Here are the work function and density of states near the Fermi level of 16 films that contain carbon, as obtained from LDA calculations with SIESTA. Before these calculations, the structures had been relaxed with PBEsol.

\begin{tabular}{lrrrr}
\hline
crystal & crystal structure & film & work function (eV) & DOS within 0.2 eV of the Fermi level (states/eV per atom) \\
\hline
K2Sn2TeC(11-20) & P3m1 & 3.8 Å & 2.877 & 0.60 \\
Ti8CN3(100) & Cmmm & 3.5 Å & 3.126 & 0.99 \\
Sc3RuC4(100) & Immm & 8.2 Å & 3.185 & 0.60 \\
ZrWC2(11-20) & P-6m2 & 4.6 Å & 3.610 & 0.71 \\
Hf2V2CN3(010) & C2/m & 4.6 Å & 3.719 & 0.67 \\
Hf2HC(10-10) & R-3m & 4.7 Å & 3.725 & 0.65 \\
Ti2CN(110) & P4/mmm & 6.4 Å & 3.745 & 0.31 \\
Ti2Mo2CN(100) & I-4m2 & 6.3 Å & 3.879 & 0.84 \\
Mo6C5(110) & C2/m & 13.2 Å & 4.035 & 0.44 \\
Ta2CN(11-20) & P3m1 & 6.5 Å & 4.111 & 0.44 \\
TaC(110) & rock salt & 15.7 Å & 4.112 & 0.34 \\
TaNb3V2C6(100) & C2/m & 9.2 Å & 4.292 & 0.46 \\
Si2GeC(11-20) & R3m & 8.4 Å & 4.546 & 0.29 \\
Si5Ge4C(11-20) & R3m & 7.5 Å & 4.908 & 0.25 \\
Ge3C(10-10) & P6\_3mc & 9.3 Å & 4.917 & 0.31 \\
MoCS(010) & Cmc2\_1 & 15.1 Å & 4.939 & 0.47 \\
\hline
\end{tabular}

The density of states near the Fermi level and the work function tend to move in opposite directions in this table. An exception to this is MoCS(010) compared with Ti2CN(110). Its density of states near the Fermi level is higher (0.47 states/eV per atom against 0.31 states/eV per atom), and still its work function (4.939 eV) is larger than that of Ti2CN(110) (3.745 eV). For the 3 crystals that contain germanium, the mean density of states near the Fermi level comes to 0.28 states/eV per atom, compared with 0.58 states/eV per atom for all other entries.